# Calculated mean nearest-neighbour distance and density for crystals of space group P4/mmm

This table covers 19 crystals of space group P4/mmm. It gives their mean nearest-neighbour distance and density, calculated with CHGNet 0.3.0. The program was the chgnet package. Mean atomic mass comes from the chemical formula alone, not from the calculations. The calculations describe each crystal but not its preparation. Some of these crystals are purely theoretical.

\begin{tabular}{lrrr}
\hline
crystal & mean nearest-neighbour distance (Å) & mean atomic mass (u) & density (g/cm³) \\
\hline
Re2MoO9 & 1.8912 & 51.03 & 6.122 \\
AlBBi2O6 & 1.9004 & 55.17 & 8.967 \\
La2TiNiO6 & 2.0905 & 48.04 & 6.535 \\
Ca2NbMnO6 & 2.1050 & 32.40 & 4.236 \\
Sr2HfMnO6 & 2.1238 & 50.47 & 6.425 \\
BaSc2HfO6 & 2.1449 & 50.17 & 6.407 \\
TiSnPb2O6 & 2.1569 & 67.70 & 8.417 \\
HfSnPb2O6 & 2.2273 & 80.76 & 9.431 \\
ZrSnPb2O6 & 2.2316 & 72.03 & 8.243 \\
Ba2ZrTaO6 & 2.2534 & 64.28 & 7.207 \\
ZrHfC2 & 2.3444 & 73.43 & 9.460 \\
Al3CoNi2 & 2.4785 & 42.88 & 5.992 \\
Fe2CoPd & 2.5084 & 69.26 & 9.125 \\
TiGa5Co & 2.5429 & 65.06 & 6.986 \\
MnFePt6 & 2.7594 & 160.16 & 17.746 \\
PtRh & 2.7633 & 149.00 & 16.558 \\
ErIn5Rh & 2.9085 & 120.61 & 8.617 \\
NaGdGa6 & 3.0176 & 74.82 & 6.310 \\
AlSb & 3.1145 & 74.37 & 5.412 \\
\hline
\end{tabular}

The density is highest for MnFePt6, 17.746 g/cm³, and lowest for Ca2NbMnO6, 4.236 g/cm³. The mean atomic mass and the density tend to rise together. A higher mean atomic mass usually comes with a higher density. Compare NaGdGa6 and AlBBi2O6. The mean atomic mass of NaGdGa6 is higher: 74.82 u against 55.17 u. But its density is lower: 6.310 g/cm³ against 8.967 g/cm³. Why is NaGdGa6 less dense than AlBBi2O6 despite its heavier atoms? The volume per atom of NaGdGa6 is 19.69 Å³. For AlBBi2O6 it is 10.22 Å³. Density equals mean atomic mass divided by volume per atom, and the volume difference outweighs the mass difference. Series: TiSnPb2O6 8.417 g/cm³, ZrSnPb2O6 8.243 g/cm³, HfSnPb2O6 9.431 g/cm³. One element is replaced by the next one down its group. The density shows no steady trend.